# Transverse speed of sound, Poisson's ratio and maximum zone-centre phonon frequency without LO shift of crystals of three elements

The transverse speed of sound, Poisson's ratio and maximum zone-centre phonon frequency without LO shift of 12 crystals of three elements, calculated at the PET-OMAD-S level with UPET, are listed in the table. The mean atomic mass is not a calculated result but follows directly from the chemical formula.

```
crystal   structure  mean atomic mass (u)  transverse speed of sound (km/s)  Poisson's ratio  max. phonon at Γ, no LO shift (cm⁻¹)
CuPN2         I-42d                 30.63                              4.24             0.31                                959.27
Ru3WO8         C2/m                 51.25                              3.55             0.33                                783.89
Ta5NbC6       P-3m1                 89.14                              3.35             0.29                                695.92
BPSe4           I-4                 59.61                              1.96             0.25                                604.22
Ta3MoN4       P-6m2                 86.85                              3.72             0.25                                590.46
Al4AsP3        P3m1                 34.47                              3.79             0.29                                443.44
TaAl2W5       P-4m2                144.26                              2.76             0.28                                335.27
Ga4Sb3P       P-43m                 84.39                              2.37             0.27                                305.52
AlIn3Sb4      P-43m                107.31                              2.01             0.28                                285.31
TaWMo3           Cm                130.53                              2.58             0.34                                235.91
Cu8SbAs3       Amm2                 71.24                              1.86             0.38                                235.54
GaInSb2         R3m                107.02                              2.02             0.28                                201.28
```

A clear connection between mean atomic mass and Poisson's ratio cannot be established from these data.